Here we report calculated mean nearest-neighbour distance and maximum atomic spin moment for 11 crystals that contain cobalt. All values come from PBEsol calculations run in SIESTA.

```
crystal     structure  mean nearest-neighbour distance (Å)  max. spin moment of an atom (μB)
SrCaCo8Sn4       I422                               2.5316                              1.22
CoPt           P4/mmm                               2.6255                              1.83
MgCo2O3          Imm2                               1.9314                              2.51
ZnCo3C          Pm-3m                               1.9960                              0.29
MnCoS2          P-3m1                               2.3063                              2.58
Co4SiGe        Pmn2_1                               2.3203                              0.37
BaCoSeO          Cmcm                               2.2742                              2.29
Co3Au3O8          R32                               1.8862                              1.24
Co2Cu            C2/m                               2.4240                              1.56
CoO         rock salt                               2.0888                              2.49
Co3Ag3Sn2        Pmm2                               2.6378                              1.42
```

The maximum atomic spin moment ranges from 0.29 μB for ZnCo3C to 2.58 μB for MnCoS2. The maximum atomic spin moment and the mean nearest-neighbour distance vary largely independently of each other across the table.